## Crystals of space group P-6m2: lattice parameter a and shear modulus

This table lists lattice parameter a and shear modulus for 11 crystals of space group P-6m2, all calculated with r2SCAN+rVV10 in VASP.

| crystal | a (Å) | shear modulus (GPa) |
|---|---|---|
| WMoTe4 | 3.543 | 31 |
| Au3Pd | 2.842 | 32 |
| W3MoSe8 | 3.307 | 37 |
| BN | 2.502 | 102 |
| B2PN | 2.910 | 47 |
| GaN | 3.204 | 49 |
| BAs | 3.367 | 40 |
| BP | 3.199 | 47 |
| GaP | 3.889 | 27 |
| Al3Ir | 2.877 | 45 |
| W3MoTe8 | 3.546 | 32 |

BN has the highest shear modulus here, 102 GPa. At the other end is GaP, with 27 GPa. Lattice parameter a and shear modulus mostly pull in opposite directions in this table. GaN and Au3Pd don't follow the trend. The lattice parameter a of GaN is 3.204 Å, that of Au3Pd 2.842 Å, yet GaN has the higher shear modulus: 49 GPa against 32 GPa. Take the 3 crystals that contain nitrogen: mean shear modulus 66 GPa. The others: mean shear modulus 36 GPa.